For 18 films that contain palladium we list here the surface energy and mean nearest-neighbour distance, which were obtained from calculations with MACE-MPA-0, carried out in MACE.

```
crystal          crystal structure    film  surface energy (J/m²)  mean nearest-neighbour distance (Å)
Fe3Pd(111)              Cu3Au type   8.6 Å                    1.7                                2.564
Pd3Ir2(001)                   Immm  20.3 Å                    1.7                                2.709
YPd2Ge2(100)                I4/mmm   4.2 Å                    1.1                                2.593
PdPtGe2(100)                Pmn2_1   7.4 Å                    1.1                                2.500
NiPdSi2(010)                P2_1/m   6.8 Å                    1.6                                2.308
Pd2SiGe(010)                Pmc2_1  18.8 Å                    1.4                                2.473
Pd2Pt3(10-11)                 R-3m   7.1 Å                    1.8                                2.701
CuPd(110)                CsCl type   8.5 Å                    1.3                                2.604
PdSi(001)                     Pnma   9.1 Å                    1.5                                2.454
PdTe(11-20)              NiAs type   6.3 Å                    0.5                                2.683
Ni2Pd4Si3(010)                Amm2   5.3 Å                    1.7                                2.346
Co4Pd(010)                    Immm   7.1 Å                    2.2                                2.439
Pd4Se(001)                 P-42_1c  11.3 Å                    1.0                                2.485
NiPdGe(100)                 P4/nmm   9.1 Å                    1.4                                2.423
V4Pd5(001)                  I4/mmm   5.5 Å                    1.8                                2.576
ZnAlPd(110)           half-Heusler   6.2 Å                    0.9                                2.522
Co2PdSi6(10-11)              P-3m1   9.3 Å                    1.2                                2.306
FePd3(111)              Cu3Au type  11.2 Å                    1.4                                2.710
```

In this table the surface energy does not follow the mean nearest-neighbour distance in any evident manner. Of the crystals listed, FePd3(111) has the largest mean nearest-neighbour distance, 2.710 Å, and Co2PdSi6(10-11) the smallest, at 2.306 Å. Co4Pd(010) and NiPdGe(100) have nearly the same mean nearest-neighbour distance, 2.439 Å and 2.423 Å, but their surface energies differ clearly, at 2.2 J/m² and 1.4 J/m².